Computed values: mean nearest-neighbour distance, density of states near the Fermi level and density of crystals that contain nitrogen

VASP 6.6.1 was used with optB86b-vdW to calculate the mean nearest-neighbour distance, density of states near the Fermi level and density of 7 crystals that contain nitrogen. The table gives the results.

```
crystal    structure  mean nearest-neighbour distance (Å)  DOS within 0.2 eV of the Fermi level (states/eV per atom)  density (g/cm³)
TaWMoN3         P3m1                               2.1889                                                       0.46           13.389
LuZrN2          R-3m                               2.3064                                                       0.24            9.780
ZrHfTi2N4       Pmm2                               2.1795                                                       0.29            8.211
NbVN2          P-6m2                               2.1099                                                       0.30            7.437
ZrN        rock salt                               2.2890                                                       0.33            7.285
Ti4ZnSnN2      P-6m2                               2.2789                                                       0.59            6.141
MgZr2BrN3     P4/mmm                               2.2484                                                       0.18            5.443
```

Sorting by the density does not sort the density of states near the Fermi level in any clear way. For TaWMoN3, the density is 13.389 g/cm³. No other crystal here reaches that. At the other end stands MgZr2BrN3, with 5.443 g/cm³.